### Computed volume per atom and formation energy for crystals that contain aluminium

The table below collects the volume per atom and formation energy for 9 crystals that contain aluminium, computed with PBE in VASP 6.6.1. The mean atomic mass column isn't a calculated result, since it simply follows from the formula.

<table>
<tr><th>crystal</th><th>structure</th><th>volume per atom (Å³)</th><th>mean atomic mass (u)</th><th>formation energy (eV/atom)</th></tr>
<tr><td>AlGa4InSb6</td><td>P3m1</td><td>31.2</td><td>95.94</td><td>-0.130</td></tr>
<tr><td>AlGa3In2Sb6</td><td>Cm</td><td>32.2</td><td>99.70</td><td>-0.131</td></tr>
<tr><td>AlGa2InSb4</td><td>P1</td><td>31.7</td><td>96.04</td><td>-0.137</td></tr>
<tr><td>AlCuRh</td><td>Fmmm</td><td>14.1</td><td>64.48</td><td>-0.191</td></tr>
<tr><td>Al4SbP2N</td><td>P-4m2</td><td>19.4</td><td>38.21</td><td>-0.425</td></tr>
<tr><td>Al2CuAgSe2S2</td><td>P1</td><td>21.8</td><td>55.93</td><td>-0.693</td></tr>
<tr><td>Al3BN4</td><td>Cm</td><td>9.5</td><td>18.47</td><td>-1.146</td></tr>
<tr><td>YSc4Al2N7</td><td>R3m</td><td>11.1</td><td>30.05</td><td>-1.581</td></tr>
<tr><td>AlGa3O6</td><td>R-3</td><td>9.8</td><td>33.21</td><td>-2.106</td></tr>
</table>

Of all the crystals here, AlGa3In2Sb6 gives the largest volume per atom, 32.2 Å³, and Al3BN4 the smallest volume per atom, 9.5 Å³. On the whole, volume per atom and mean atomic mass go up together, in the sense that crystals whose volume per atom is larger mostly have a higher mean atomic mass. Not every pair fits. With 19.4 Å³, Al4SbP2N has a larger volume per atom than AlCuRh (14.1 Å³), and still its mean atomic mass of 38.21 u is lower than that of AlCuRh, 64.48 u. Here's one grouping: 3 crystals that contain indium, with a mean volume per atom of 31.7 Å³, and the others, with a mean of 14.3 Å³.